For 14 crystals of space group R-3m, the mean nearest-neighbour distance and elastic constant C44 were calculated with r2SCAN, using VASP 6.6.1, and are listed below.

\begin{tabular}{lrr}
\hline
crystal & mean nearest-neighbour distance (Å) & C44 (GPa) \\
\hline
YTlSe2 & 2.991 & 27 \\
Rh3Pb2Te2 & 2.698 & 43 \\
YAgO2 & 2.112 & 9 \\
ScCuSe2 & 2.359 & 1 \\
AgHF2 & 1.467 & 2 \\
LaTlS2 & 3.001 & 23 \\
LaTlTe2 & 3.312 & 23 \\
MnS & 2.583 & 46 \\
Al3GaH12 & 1.713 & 31 \\
InCuO2 & 1.924 & 17 \\
InBiTe2 & 3.209 & 36 \\
LaTlSe2 & 3.111 & 23 \\
SiC & 1.761 & 132 \\
CaGe2 & 2.702 & 44 \\
\hline
\end{tabular}

No consistent trend connects the mean nearest-neighbour distance with the elastic constant C44 here. The elastic constant C44 is highest for SiC, at 132 GPa, and lowest for ScCuSe2, at 1 GPa.